For 9 oxygen-doped crystals, the distance to the site's neighbours, change in volume per atom and substitution energy were calculated with SevenNet-l3i5 in SevenNet. The values are collected in the following table.

| crystal | crystal structure | defect | mean distance to neighbours (Å) | change in volume (%) | substitution energy (eV) |
|---|---|---|---|---|---|
| Ge5SnN8 | R-3m | O-doped, cell of 28 atoms | 2.1313 | 2.3 | -1.89 |
| ScAl2N3 | P-3m1 | O-doped, cell of 36 atoms | 2.1738 | 0.6 | -2.71 |
| YSc4GaN6 | P2/m | O-doped, cell of 24 atoms | 2.3516 | 0.3 | -3.33 |
| ScInN2 | R-3m | O-doped, cell of 28 atoms | 2.3625 | 0.1 | -2.38 |
| InAlN2 | R3m | O-doped, cell of 28 atoms | 2.1293 | 0.0 | -2.77 |
| TaNbN2 | P-6m2 | O-doped, cell of 48 atoms | 2.2800 | -0.1 | -0.75 |
| CuBS2 | I-42d | O-doped, cell of 32 atoms | 1.4249 | -0.7 | -1.66 |
| Si | diamond | O-doped, cell of 54 atoms | 2.2838 | -0.8 | -0.02 |
| GaInAsP | R3m | O-doped, cell of 32 atoms | 2.3150 | -2.5 | -1.18 |

Among these crystals, O-doped Si has the highest substitution energy, at -0.02 eV, and O-doped YSc4GaN6 the lowest, at -3.33 eV. In general, a higher substitution energy goes with a smaller change in volume per atom, although the trend is not strict. The trend does not hold for O-doped Ge5SnN8 and O-doped InAlN2. Although the substitution energy of O-doped Ge5SnN8 is higher, at -1.89 eV compared with -2.77 eV, its change in volume per atom is larger: 2.3 % against 0.0 %. Averaged over the 3 crystals that contain scandium, the substitution energy is -2.81 eV. For the remaining crystals the mean is -1.38 eV.